# Density of states near the Fermi level, density and volume per atom computed for crystals of space group Pmm2

The table lists density of states near the Fermi level, density and volume per atom for 15 crystals of space group Pmm2, calculated with PBEsol in VASP.

```
crystal,DOS within 0.2 eV of the Fermi level (states/eV per atom),density (g/cm³),volume per atom (Å³)
FeCoNiCu,0.8,9.112,10.798
ZrV2SnH2,0.5,7.226,12.020
Al4Ni2PtIr,0.3,9.892,12.855
Fe2Ni2AuPt3,1.0,15.612,13.445
PtIrSi2,0.4,13.151,13.999
VSn2SbO6,0.3,5.942,14.144
Ti2TaVSi4,0.6,6.445,14.170
Ti2Al5Mo,0.6,4.416,15.350
Cu2AgSn,0.3,9.538,15.394
In2CuAg5,0.3,10.114,17.085
CuAu2Sn,0.3,13.899,17.210
AlAg6Sb,0.3,9.463,17.460
Zn3Ag3Sn2,0.3,8.609,18.256
Ag3Hg3Sn2,0.3,11.426,21.123
SiGe2Pb,0.1,6.080,25.985
```

The density of states near the Fermi level and the volume per atom tend to move in opposite directions across the table. Ti2Al5Mo and Al4Ni2PtIr go against this: Ti2Al5Mo has the higher density of states near the Fermi level (0.6 states/eV per atom against 0.3 states/eV per atom), yet its volume per atom is larger, 15.350 Å³ against 12.855 Å³. Mean volume per atom: 12.366 Å³ for the 3 entries that contain nickel, 16.850 Å³ for the rest.